In the table, calculated values of the band gaps are given for 13 crystals that contain oxygen. The calculations were performed with VASP at the LDA level. The crystal structures had been relaxed beforehand with PBEsol. The mean atomic mass was determined from the formula of each crystal, not from the calculations.

```
crystal        structure  mean atomic mass (u)  band gap (eV)
TiRuBi2O6             R3                  66.3            0.3
Li2TaNbO6           Amm2                  38.4            3.3
SiO2              P6_222                  20.0            5.3
SrRuO3            I4/mcm                  47.3            0.0
WGeO5               Amm2                  48.1            0.0
TaAlGe2O6         P4/mmm                  44.9            1.2
Ca6Ti2CoNiO12        R32                  29.4            0.0
ZrGeO4            P4/nbm                  38.0            3.5
Si3GeO8             Immm                  23.7            3.8
BaSrRu2O6          Fm-3m                  52.3            0.0
Li2TaNbO6             R3                  38.4            3.4
ScRuBi2O6             R3                  66.0            0.0
LiNbO3            P2_1/c                  29.6            3.3
```

The mean atomic mass of Ca6Ti2CoNiO12, 29.4 u, is close to that of LiNbO3, 29.6 u. The band gap, however, is 0.0 eV for Ca6Ti2CoNiO12 and 3.3 eV for LiNbO3. A tendency is observed for the band gap to be smaller where the mean atomic mass is higher. A departure from this tendency is seen for TaAlGe2O6 and Ca6Ti2CoNiO12. Although the mean atomic mass of TaAlGe2O6 (44.9 u) is higher than that of Ca6Ti2CoNiO12 (29.4 u), its band gap is larger, at 1.2 eV against 0.0 eV.